Crystals of space group P3m1 that contain nitrogen: computed lattice parameter a, formation energy and density

The following lattice parameter a, formation energy and density of 7 crystals of space group P3m1 that contain nitrogen were calculated with the unnamed code at the LDA level.

\begin{tabular}{lrrr}
\hline
crystal & a (Å) & formation energy (eV/atom) & density (g/cm³) \\
\hline
Al2In4PN5 & 3.4727 & -0.43 & 5.72 \\
Al2Ga4PN5 & 3.2231 & -0.77 & 4.98 \\
WMo3N4 & 2.8184 & -0.76 & 11.30 \\
Sc3B5N8 & 2.6434 & -0.70 & 3.24 \\
Al2B4PN5 & 2.6419 & -1.00 & 3.33 \\
In3B5N8 & 2.6225 & -0.03 & 4.81 \\
Al3B5N8 & 2.6050 & -0.75 & 2.62 \\
\hline
\end{tabular}

The lattice parameter a ranges from 2.6050 Å for Al3B5N8 to 3.4727 Å for Al2In4PN5. Where the density is higher, the lattice parameter a is mostly larger too. Compare In3B5N8 with Sc3B5N8: the density is 4.81 g/cm³ against 3.24 g/cm³, while the lattice parameter a is 2.6225 Å against 2.6434 Å, so the lattice parameter a of In3B5N8 is smaller despite its higher density. The 4 crystals that contain boron have a mean lattice parameter a of 2.6282 Å, the others one of 3.1714 Å.